Values of defect formation energy, maximum gap near the Fermi level, outward shift of the neighbours and maximum shift of a host atom were computed with PBE in GPAW for 17 silicon vacancies. They are listed below.

| crystal | crystal structure | defect | defect formation energy (eV) | max. gap near the Fermi level (eV) | mean outward shift of neighbours (Å) | max. shift of a host atom (Å) |
|---|---|---|---|---|---|---|
| Si11Sn | Cm | Si vacancy (site 11 of 11), cell of 35 atoms | 1.240 | 0.285 | -0.522 | 2.092 |
| SiS2 | I-42d | Si vacancy, cell of 29 atoms | 4.127 | 2.221 | -0.491 | 0.889 |
| SiGe2 | I-4m2 | Si vacancy, cell of 29 atoms | 2.579 | 0.210 | -0.276 | 0.323 |
| Si3Ge | R3m | Si vacancy (next to 3 Ge and 1 Si), cell of 27 atoms | 2.834 | 0.383 | -0.244 | 0.320 |
| SiGe | Imm2 | Si vacancy (site 4 of 5), cell of 49 atoms | 3.113 | 0.231 | -0.163 | 0.267 |
| SiC7 | P-42m | Si vacancy, +0.8% biaxial strain in the (001) plane, cell of 31 atoms | 7.832 | 0.679 | -0.028 | 0.059 |
| YTaSi2O8 | I-4m2 | Si vacancy (site 2 of 2), cell of 35 atoms | 13.509 | 2.837 | 0.134 | 0.162 |
| Ge2SiN4 | R3m | Si vacancy (6-fold site), cell of 27 atoms | 9.345 | 0.994 | 0.139 | 0.153 |
| Si5Ge | P3m1 | Si vacancy (site 9 of 10), cell of 47 atoms | 2.821 | 0.370 | 0.185 | 0.841 |
| Si13Ge3 | Cm | Si vacancy (site 9 of 13), cell of 31 atoms | 2.809 | 0.313 | 0.208 | 0.849 |
| SiC | wurtzite | Si vacancy, +1.5% biaxial strain in the (0001) plane, cell of 35 atoms | 6.911 | 1.943 | 0.212 | 0.232 |
| ZrSiO4 | I4_1/a | Si vacancy, cell of 23 atoms | 13.219 | 3.429 | 0.217 | 0.226 |
| Si5SnC6 | P3m1 | Si vacancy (site 3 of 5), cell of 35 atoms | 7.196 | 0.758 | 0.257 | 0.282 |
| Si2SnC3 | P3m1 | Si vacancy (site 2 of 2), cell of 23 atoms | 6.247 | 0.605 | 0.316 | 0.374 |
| Si3Ge3N8 | Imm2 | Si vacancy (4-fold site), cell of 27 atoms | 8.635 | 1.691 | 0.340 | 0.468 |
| Si2Ge | Pm | Si vacancy (site 6 of 8), cell of 23 atoms | 2.531 | 0.430 | 0.340 | 0.729 |
| TiSiC2 | P6_3mc | Si vacancy, cell of 31 atoms | 4.904 | 0.598 | 0.701 | 1.761 |

The maximum gap near the Fermi level is largest for the Si vacancy in ZrSiO4 (3.429 eV) and smallest for the Si vacancy in SiGe2 (0.210 eV). There is a tendency for the maximum gap near the Fermi level to be larger in crystals whose defect formation energy is higher. The Si vacancy in SiGe has a higher defect formation energy than the Si vacancy in Si2Ge (3.113 eV against 2.531 eV), but its maximum gap near the Fermi level is smaller (0.231 eV against 0.430 eV). The mean maximum gap near the Fermi level is 0.578 eV for the 8 crystals that contain germanium and 1.484 eV for all other crystals in the table.

All defects are taken as neutral. Their energies refer to atoms exchanged with the pure elements.